### Films that contain nitrogen: surface energy and electron affinity

The surface energy and electron affinity given here for 18 films that contain nitrogen are computed values. They come from PBE calculations carried out with ABINIT.

| crystal | crystal structure | film | surface energy (J/m²) | electron affinity (eV) |
|---|---|---|---|---|
| GaN(10-10) | wurtzite | 11.2 Å | 1.6 | 4.2 |
| Al5GaN6(10-10) | P31m | 9.4 Å | 2.2 | 3.1 |
| AlN(10-10) | wurtzite | 16.3 Å | 2.2 | 2.9 |
| AlGaB2N4(11-20) | P3m1 | 4.3 Å | 1.1 | 3.4 |
| Si2GeN4(010) | P2_1/m | 7.5 Å | 2.4 | 4.8 |
| AlBN2(11-20) | R3m | 4.3 Å | 1.6 | 3.7 |
| Si3N4(0001) | P6_3/m | 7.3 Å | 2.7 | 4.0 |
| AlGa2P2N(010) | Cm | 5.5 Å | 0.9 | 4.6 |
| TaNO(001) | P2_1/c | 10.3 Å | 1.6 | 5.0 |
| ScN(001) | rock salt | 9.0 Å | 1.2 | 3.4 |
| AlGaIn2N4(010) | Cm | 8.4 Å | 1.4 | 4.5 |
| GaInN2(11-20) | P3m1 | 10.2 Å | 1.2 | 4.7 |
| BN(10-10) | wurtzite | 8.9 Å | 1.9 | 2.6 |
| InN(110) | zinc blende | 5.4 Å | 1.3 | 4.6 |
| AlB2N3(100) | I-4m2 | 6.8 Å | 2.0 | 4.0 |
| AlGaPN(11-20) | R3m | 3.5 Å | 0.4 | 3.4 |
| Sc2AlIn2N5(010) | Imm2 | 6.8 Å | 0.9 | 2.9 |
| GaAl3N4(010) | Cm | 6.3 Å | 2.1 | 3.4 |

The electron affinity of TaNO(001) is the largest in this set, at 5.0 eV. At the other end, BN(10-10) has an electron affinity of 2.6 eV. The data give no sign of a systematic connection between electron affinity and surface energy.